Mean nearest-neighbour distance, formation energy and density of crystals that contain zirconium

This table gives mean nearest-neighbour distance, formation energy and density for 13 crystals that contain zirconium. The values are not measured. They were calculated with LDA, using CP2K.

```
crystal	mean nearest-neighbour distance (Å)	formation energy (eV/atom)	density (g/cm³)
Zr5GaSn3 (P6_3/mcm)	2.817	-0.7471	8.0
Zr3Te2S (R32)	2.767	-1.2038	7.4
Zr2CN (Pnma)	2.288	-1.4676	7.2
Zr2TiMoTe8 (P2/m)	2.768	-0.6413	7.1
ZrTeSe (P-3m1)	2.724	-1.1664	6.3
ZrGe3O8 (C2/m)	1.891	-2.3535	6.1
ZrSe2 (Pa-3)	2.674	-1.0916	6.0
ZrTiSi2 (P2_1/m)	2.510	-0.8939	5.2
ZrTiGe2O6 (P4mm)	1.963	-2.4759	5.1
ZrSiC2 (R3m)	1.954	0.0549	4.6
MgZr2O5 (Cmcm)	2.011	-3.5090	4.5
ZrAl2O5 (Cmcm)	1.871	-3.4364	4.3
MgZrB2O6 (R-3)	1.521	-3.0681	4.0
```

In general, the density is higher where the mean nearest-neighbour distance is larger, although there are exceptions. Compare MgZr2O5 and ZrGe3O8. MgZr2O5 has the larger mean nearest-neighbour distance, 2.011 Å against 1.891 Å. Its density, however, is lower: 4.5 g/cm³ against 6.1 g/cm³. The largest mean nearest-neighbour distance in the table belongs to Zr5GaSn3 (2.817 Å), and the smallest to MgZrB2O6 (1.521 Å). Although ZrGe3O8 and ZrAl2O5 are almost equal in mean nearest-neighbour distance (1.891 Å, 1.871 Å), they differ clearly in density (6.1 g/cm³, 4.3 g/cm³).